Here we collect 8 point defects in crystals that contain scandium together with their change in volume per atom, maximum gap near the Fermi level, distance to the site's neighbours and maximum atomic spin moment. Every value was calculated with PBEsol, using the unnamed code.

```
crystal    crystal structure                      defect  change in volume (%)  max. gap near the Fermi level (eV)  mean distance to neighbours (Å)  max. spin moment of an atom (μB)
ScTaPb2O6               Amm2  Cu-doped, cell of 40 atoms                -2.263                                1.74                           2.0112                             0.550
Sc2AlGaO6                 Cm   N-doped, cell of 40 atoms                 0.620                                2.08                           2.0543                             0.453
ScInCdO4                 R3m   N-doped, cell of 28 atoms                 0.702                                0.67                           2.0480                             0.544
ScFeBi2O6                 R3  Mn-doped, cell of 40 atoms                -0.214                                0.53                           2.0301                             3.679
YScSi2O7                  C2  Bi-doped, cell of 33 atoms                 4.725                                2.79                           2.0771                             0.305
Sc2Ge2O7                C2/m  Bi-doped, cell of 33 atoms                 2.076                                2.34                           2.0902                             0.215
LaSc2RuO6                 R3  Sn-doped, cell of 40 atoms                 1.048                                1.24                           2.0973                             0.403
LuScSi2O7                 C2  Al-doped, cell of 44 atoms                 1.122                                4.63                           1.7562                             0.305
```

As a rule of thumb, a larger maximum gap near the Fermi level goes with a smaller maximum atomic spin moment in this table, with some exceptions. One exception: Al-doped LuScSi2O7 has a larger maximum gap near the Fermi level than Bi-doped Sc2Ge2O7 (4.63 eV against 2.34 eV), while its maximum atomic spin moment is larger (0.305 μB against 0.215 μB).